For 12 crystals of space group P2/m that contain nitrogen, the table gives the lattice parameter b, formation energy, effective hole mass and lattice parameter a obtained from r2SCAN calculations in VASP.

| crystal | b (Å) | formation energy (eV/atom) | hole mass (mₑ) | a (Å) |
|---|---|---|---|---|
| Al5InN6 | 2.9336 | −1.13 | 0.889 | 5.1051 |
| YAl5N6 | 2.9749 | −1.39 | 0.539 | 5.1746 |
| ScAl2GaN4 | 2.9884 | −1.29 | 0.544 | 5.1243 |
| YSc2Al3N6 | 3.0928 | −1.53 | 0.346 | 5.5169 |
| YScAl2N4 | 3.1230 | −1.60 | 0.472 | 5.3517 |
| Y3Sc2BN6 | 3.1777 | −1.26 | 0.346 | 5.8763 |
| ScAlIn2N4 | 3.1802 | −0.77 | 0.467 | 5.4893 |
| YSc5N6 | 3.2382 | −2.15 | 0.350 | 5.6122 |
| ScInN2 | 3.2566 | −1.05 | 0.620 | 5.5882 |
| YSc2N3 | 3.2900 | −2.09 | 0.353 | 5.6964 |
| Y3Sc2GaN6 | 3.3002 | −1.64 | 0.429 | 5.8096 |
| Y6ScAlN8 | 3.3639 | −1.86 | 0.399 | 5.8565 |

In general, a larger lattice parameter b goes with a larger lattice parameter a in this table. An exception is ScInN2 against Y3Sc2BN6: ScInN2 has the larger lattice parameter b of the two (3.2566 Å against 3.1777 Å), yet its lattice parameter a of 5.5882 Å is smaller than that of Y3Sc2BN6 (5.8763 Å). The lattice parameter a ranges from 5.1051 Å for Al5InN6 to 5.8763 Å for Y3Sc2BN6.